## Computed band gap, density and effective electron mass for a set of crystals that contain sodium

Calculations with PBE in SIESTA 5.4.2 gave the band gap, density and effective electron mass of the 7 crystals that contain sodium shown below. Unlike the other columns, the mean atomic mass requires no calculation, only the formula.

| crystal | band gap (eV) | mean atomic mass (u) | density (g/cm³) | electron mass (mₑ) |
|---|---|---|---|---|
| Na2TaNbSe6 (R3) | 0.7 | 79.37 | 5.150 | 0.547 |
| NaLiIr2O4 (P2/m) | 1.3 | 59.80 | 9.157 | 1.213 |
| NaInO2 (P6_3/mmc) | 0.8 | 42.45 | 4.377 | 0.218 |
| NaCuH2S2 (Pccm) | 1.8 | 25.45 | 2.546 | 0.375 |
| Na3S2O (P3) | 1.0 | 24.85 | 2.077 | 0.325 |
| K3NaS2O8 (P-3m1) | 5.2 | 23.74 | 2.613 | 0.508 |
| Na2HCl (P4/mbm) | 2.8 | 20.61 | 1.801 | 0.449 |

- The density ranges from 1.801 g/cm³ for Na2HCl to 9.157 g/cm³ for NaLiIr2O4.
- Where the mean atomic mass is higher, the density is mostly higher too.
- Na2TaNbSe6 and NaLiIr2O4 depart from this. Na2TaNbSe6 has the higher mean atomic mass (79.37 u against 59.80 u), yet its density is lower (5.150 g/cm³ against 9.157 g/cm³).
- The lower density of Na2TaNbSe6 follows from the room its atoms occupy, 25.59 Å³ per atom against 10.84 Å³ for NaLiIr2O4. This outweighs their greater mass, since density is mean atomic mass divided by volume per atom.